**Calculated formation energy, density and mean nearest-neighbour distance of crystals that contain germanium**

In the table, calculated values of the formation energy, density and mean nearest-neighbour distance are given for 10 crystals that contain germanium. The calculations were performed with SIESTA at the PBE level. The mean atomic mass is not a result of the calculations but follows directly from the chemical formula.

```
crystal,structure,formation energy (eV/atom),density (g/cm³),mean nearest-neighbour distance (Å),mean atomic mass (u)
NiPd5SiGe2,Pm,-0.480,9.48,2.47,84.9
NiPdGe2,Pmc2_1,-0.325,8.40,2.44,77.6
CoGe2,Cmce,-0.077,7.61,2.49,68.1
Ti3PdSi2Ge2,Pm,-0.362,5.72,2.58,56.4
Nb2Si2Ge3C,Amm2,0.486,5.08,2.21,59.0
TiGeSe4,Cmmm,-0.479,4.92,2.57,72.7
SiGeSn2,R3m,0.072,4.77,2.56,84.5
Si5Ge8Sn3,Cm,0.065,4.45,2.48,67.3
Ca2Ge,P6_3/mmc,-0.629,3.13,3.14,50.9
Si3GeO8,Fmm2,-2.302,2.06,1.64,23.7
```

Within this table, the mean nearest-neighbour distance shows no recognisable trend with the formation energy. The mean nearest-neighbour distance ranges from 1.64 Å for Si3GeO8 to 3.14 Å for Ca2Ge.